**Calculated minimum optical phonon frequency, density, maximum zone-centre phonon frequency without LO shift and density of states near the Fermi level of crystals of space group P4/mmm**

For 8 crystals of space group P4/mmm we collect here the minimum optical phonon frequency, density, maximum zone-centre phonon frequency without LO shift and density of states near the Fermi level, obtained from calculations with PW91 in VASP 6.6.1.

| crystal | min. optical phonon at Γ (cm⁻¹) | density (g/cm³) | max. phonon at Γ, no LO shift (cm⁻¹) | DOS within 0.2 eV of the Fermi level (states/eV per atom) |
|---|---|---|---|---|
| Al2CuRu | 131.5 | 6.7 | 395 | 0.308 |
| Be2PtRu | 106.6 | 11.7 | 471 | 0.622 |
| Nb2CuRu | 112.2 | 9.2 | 206 | 0.843 |
| Ti2CuRu | 135.5 | 7.4 | 306 | 0.988 |
| RuW | 133.4 | 15.8 | 199 | 1.019 |
| TaRu | 126.0 | 14.6 | 144 | 1.023 |
| RuMo | 148.3 | 11.0 | 199 | 1.093 |
| NbRu | 108.8 | 10.0 | 147 | 1.244 |

The density of states near the Fermi level spans a range from 0.308 states/eV per atom for Al2CuRu to 1.244 states/eV per atom for NbRu. There is a general tendency for the maximum zone-centre phonon frequency without LO shift to be lower where the density of states near the Fermi level is higher.

A counterexample is provided by Be2PtRu and Al2CuRu. With a density of states near the Fermi level of 0.622 states/eV per atom, Be2PtRu lies above Al2CuRu at 0.308 states/eV per atom, but its maximum zone-centre phonon frequency without LO shift, at 471 cm⁻¹, is higher than the 395 cm⁻¹ found for Al2CuRu. For the 3 crystals that contain copper, the density of states near the Fermi level averages 0.713 states/eV per atom. The other crystals in the table average 1.000 states/eV per atom.